## Band gaps for a set of crystals of space group P-4m2

For this report I calculated the band gaps of 13 crystals of space group P-4m2, using WC in Quantum ESPRESSO 7.5, and the results are gathered in the table below. Prior to the calculations reported here, each structure was relaxed with PBE. The mean atomic mass is fixed by the formula, so it is not one of the calculated results.

```
crystal,band gap (eV),mean atomic mass (u)
Si2GeC,0.00,35.2
HgZnTe2,0.00,130.3
Li2FeTe2,0.00,65.0
TiNbO4,0.00,34.1
Ga6BiSbAs4,0.00,87.4
NbVO4,0.00,34.6
ZrHfSe4,0.23,97.6
Hf3TiS8,0.33,70.0
LuNbO4,1.74,55.3
ScNbO4,1.86,33.6
Hf3SnO8,2.38,65.2
LuTaO4,2.45,70.0
ZrHfO4,4.22,55.6
```

For these crystals, the mean atomic mass and the band gap seem to vary independently of each other.

The band gaps here come from WC, which usually underestimates them compared with measurement.